Calculations with PBE+D3(BJ) in CP2K supplied the substitution energy and maximum gap near the Fermi level shown below for 8 point defects in crystals that contain tellurium.

```
crystal      crystal structure                      defect  substitution energy (eV)  max. gap near the Fermi level (eV)
BiSb3Te3Se3                R3m   P-doped, cell of 30 atoms                     1.155                                0.21
In4TeSeS2                 P3m1  Bi-doped, cell of 32 atoms                     1.959                                0.21
Bi3SbTe6                   R3m   P-doped, cell of 30 atoms                     1.231                                0.22
BiSbTe2S                   R3m  Br-doped, cell of 35 atoms                     0.330                                0.24
InSbTe2S                   R3m   P-doped, cell of 35 atoms                     1.046                                0.27
Sb2TeSeS                   R3m  Sn-doped, cell of 35 atoms                    -0.210                                0.43
Sb2Te2S                    R3m  Bi-doped, cell of 35 atoms                     0.986                                0.47
AlCuTe2                  I-42d  Hg-doped, cell of 32 atoms                     0.988                                0.96
```

Crystals with a higher substitution energy tend to have a smaller maximum gap near the Fermi level, although the relation is not strict. Compared with Br-doped BiSbTe2S, Hg-doped AlCuTe2 has the higher substitution energy (0.988 eV against 0.330 eV) and yet the larger maximum gap near the Fermi level (0.96 eV against 0.24 eV). With a substitution energy of 0.986 eV, Bi-doped Sb2Te2S nearly matches Hg-doped AlCuTe2 (0.988 eV). Its maximum gap near the Fermi level of 0.47 eV, however, is clearly different from the 0.96 eV of Hg-doped AlCuTe2. All defects are taken as neutral, with energies referred to exchange of atoms with the pure elements.